## A table of computed elastic constant C13 and elastic constant C11 for crystals of three elements

Computed values of the elastic constant C13 and elastic constant C11 are given for 13 crystals of three elements. We used vdW-DF-C09 within SIESTA 5.4.2.

```
crystal             C13 (GPa)  C11 (GPa)
RbTlH2 (P4/mmm)           1.2       57.6
AlGaSe5 (I-4)            14.3       64.7
ZrSnSe4 (P-3m1)          17.6      115.3
SrGa2P2 (P6_3/mmc)       33.6      126.0
GaAlAs2 (R3m)            35.2      130.6
GaBP2 (P3m1)             38.2      208.3
Zn2TeSe (P3m1)           42.8       94.4
Zn2SeS (P3m1)            53.1      103.9
ZnNiBi2 (P-3m1)          54.7      124.4
Sr2PbO4 (I4/mmm)         63.4      194.4
MgSnN2 (P3m1)            63.9      196.2
ZnSiN2 (R3m)             94.5      316.7
Ni2CN (P4/mmm)          228.5      402.9
```

At 228.5 GPa, Ni2CN shows the highest elastic constant C13 of the set. RbTlH2 shows the lowest, with 1.2 GPa. In most cases, the crystals with a higher elastic constant C13 also have a higher elastic constant C11. The trend does not hold for Zn2TeSe and SrGa2P2. Zn2TeSe has an elastic constant C13 of 42.8 GPa, which is higher than the 33.6 GPa of SrGa2P2. Its elastic constant C11 of 94.4 GPa is still lower than the 126.0 GPa of SrGa2P2. Zn2SeS and GaAlAs2 form one more exception. The higher elastic constant C13 belongs to Zn2SeS (53.1 GPa, compared with 35.2 GPa for GaAlAs2). The elastic constant C11 of Zn2SeS, at 103.9 GPa, is lower than the 130.6 GPa found for GaAlAs2. The mean elastic constant C13 is 129.0 GPa over the 3 crystals that contain nitrogen. It is 35.4 GPa over the remaining crystals.